### Crystals of three elements: degree of spin polarisation near the Fermi level, density of states near the Fermi level and maximum atomic spin moment

We calculated degree of spin polarisation near the Fermi level, density of states near the Fermi level and maximum atomic spin moment for 9 crystals of three elements with BEEF-vdW, running VASP. The values follow. The structures used here had been relaxed with PBEsol.

| crystal | degree of spin polarisation (%) | DOS within 0.2 eV of the Fermi level (states/eV per atom) | max. spin moment of an atom (μB) |
|---|---|---|---|
| MnRu3Ge4 (R3) | 4.00 | 0.705 | 2.6 |
| Fe6SiPb (R-3m) | 20.86 | 0.815 | 2.5 |
| GaFe3Co4 (P4/mmm) | 36.93 | 0.521 | 2.8 |
| MnAlPt (P6_3/mmc) | 36.28 | 0.577 | 3.3 |
| GaCo4Ni3 (P4/mmm) | 66.67 | 1.186 | 1.6 |
| NdAl2Ni (Cmcm) | 48.79 | 1.103 | 3.2 |
| Fe6SiSn (R-3m) | 18.03 | 0.750 | 2.5 |
| InFe6Si (R-3m) | 37.26 | 0.803 | 2.4 |
| MnAlCo2 (Heusler) | 79.18 | 0.511 | 2.6 |

In these data, maximum atomic spin moment does not follow degree of spin polarisation near the Fermi level in any clear way. The degree of spin polarisation near the Fermi level is highest for MnAlCo2 and lowest for MnRu3Ge4. The degree of spin polarisation near the Fermi level averages 60.93 % among the 3 crystals that contain cobalt and 27.54 % among the rest.